Listed here are 9 crystals of space group P6/mmm together with their transverse speed of sound, Fermi velocity, elastic constant C33 and elastic constant C11. All values were obtained from r2SCAN calculations carried out in GPAW.

\begin{tabular}{lrrrr}
\hline
crystal & transverse speed of sound (km/s) & mean Fermi velocity (×10⁵ m/s) & C33 (GPa) & C11 (GPa) \\
\hline
VB2 & 6.965 & 5.08 & 499.8 & 707.3 \\
WB2 & 3.475 & 7.62 & 383.7 & 634.9 \\
TaB2 & 4.119 & 8.96 & 464.4 & 621.1 \\
MoB2 & 4.777 & 6.62 & 393.6 & 616.6 \\
NbB2 & 5.548 & 8.59 & 453.2 & 609.5 \\
ScB2 & 7.439 & 6.30 & 390.8 & 508.3 \\
YB2 & 5.585 & 6.50 & 357.9 & 368.0 \\
Li2Pt & 1.890 & 8.78 & 246.1 & 99.5 \\
Li2Zn & 2.550 & 9.16 & 97.1 & 63.8 \\
\hline
\end{tabular}

There is a general tendency for the Fermi velocity to be lower when the transverse speed of sound is higher. Against this tendency, the Fermi velocity of TaB2 is higher than that of WB2, 8.96 ×10⁵ m/s as opposed to 7.62 ×10⁵ m/s, even though TaB2 has the higher transverse speed of sound of the two (4.119 km/s as opposed to 3.475 km/s). In terms of transverse speed of sound, NbB2 (5.548 km/s) and YB2 (5.585 km/s) are almost indistinguishable. Their Fermi velocity, however, is 8.59 ×10⁵ m/s and 6.50 ×10⁵ m/s respectively.